## Maximum atomic spin moment, density of states near the Fermi level and outward shift of the neighbours of platinum vacancies

Values of maximum atomic spin moment, density of states near the Fermi level and outward shift of the neighbours are given for 9 platinum vacancies. All were obtained from PBEsol calculations performed with the unnamed code.

| crystal | crystal structure | defect | max. spin moment of an atom (μB) | DOS within 0.4 eV of the Fermi level (states/eV per atom) | mean outward shift of neighbours (Å) |
|---|---|---|---|---|---|
| Ni2Pt | Immm | Pt vacancy, cell of 26 atoms | 0.8 | 1.4 | −0.062 |
| MnNi9Pt2 | Cmmm | Pt vacancy, cell of 23 atoms | 3.1 | 1.4 | −0.057 |
| Fe12PdPt3 | I4/mmm | Pt vacancy (site 1 of 2), cell of 31 atoms | 2.7 | 1.2 | −0.065 |
| FeNi6Pt | Fm-3m | Pt vacancy, cell of 31 atoms | 3.0 | 1.2 | −0.055 |
| MnPt7 | Fm-3m | Pt vacancy (site 1 of 3), cell of 31 atoms | 3.9 | 1.1 | −0.059 |
| Ti2VPt | Heusler | Pt vacancy, cell of 31 atoms | 1.5 | 1.0 | −0.148 |
| CoCuPt2 | Pmmm | Pt vacancy, cell of 31 atoms | 2.0 | 1.0 | −0.051 |
| FeNiPt2 | P4/mmm | Pt vacancy, cell of 31 atoms | 3.2 | 0.9 | −0.055 |
| Fe6CoPt | R-3m | Pt vacancy, cell of 31 atoms | 2.8 | 0.8 | −0.072 |

Averaged over the 4 crystals that contain nickel, the density of states near the Fermi level is 1.2 states/eV per atom. Over the other crystals it is 1.0 states/eV per atom. In this table the density of states near the Fermi level and the maximum atomic spin moment show no clear relation.